The values of Debye temperature and minimum direct gap shown here for 6 crystals that contain aluminium come from revPBE calculations carried out in GPAW. The mean atomic mass is not a calculated result. It follows directly from the chemical formula.

| crystal | structure | mean atomic mass (u) | elastic Debye temperature (K) | minimum direct gap (eV) |
|---|---|---|---|---|
| InAlSb2 | P-4m2 | 96.33 | 229.2 | 0.3 |
| Al2SbAs | P3m1 | 62.66 | 318.7 | 0.3 |
| Al2SbAs | P-4m2 | 62.66 | 324.3 | 0.7 |
| AlSb | wurtzite | 74.37 | 279.9 | 1.0 |
| GaAlP2 | P3m1 | 39.66 | 462.4 | 1.5 |
| GaAlN2 | P-4m2 | 31.18 | 708.8 | 2.5 |

Broadly speaking, crystals whose mean atomic mass is higher mostly have a lower Debye temperature.